Band gap and electron affinity of films with (001) faces that contain germanium

The table below gives the band gap and electron affinity of 13 films with (001) faces that contain germanium. All values come from PBE calculations carried out in GPAW 26.7.0.

```
crystal         crystal structure                    film  band gap (eV)  electron affinity (eV)
Si2Ge3O10(001)                  –  7 Å, Si at the surface            0.6                    7.00
GeO2(001)                    C2/m                  12.8 Å            1.5                    5.88
Ge5S2O8(001)                    –   9 Å, S at the surface            1.5                    5.44
Ge3SO5(001)                     –  11 Å, S at the surface            1.6                    5.38
ZrGeSO3(001)                    –  11 Å, S at the surface            1.1                    4.93
TiGe2O6(001)                   C2                  11.7 Å            3.6                    4.79
MgGeO3(001)                  C2/m                  11.9 Å            2.4                    4.74
Ge5Sn(001)                   C2/m        10.7 Å, H-capped            0.5                    4.09
GeTe(001)                    Pnma                   8.5 Å            0.6                    4.02
Ge(001)                   diamond        11.5 Å, H-capped            0.8                    3.93
ZrGeO4(001)                I4_1/a                   5.3 Å            3.5                    3.89
SiGe4(001)                   C2/m        16.5 Å, H-capped            0.8                    3.77
Si3Ge2(001)                  C2/m        16.1 Å, H-capped            0.9                    3.77
```

In this table the band gap and the electron affinity show no clear relation. A mean electron affinity of 5.26 eV characterizes the 8 crystals that contain oxygen, compared with 3.92 eV for the others.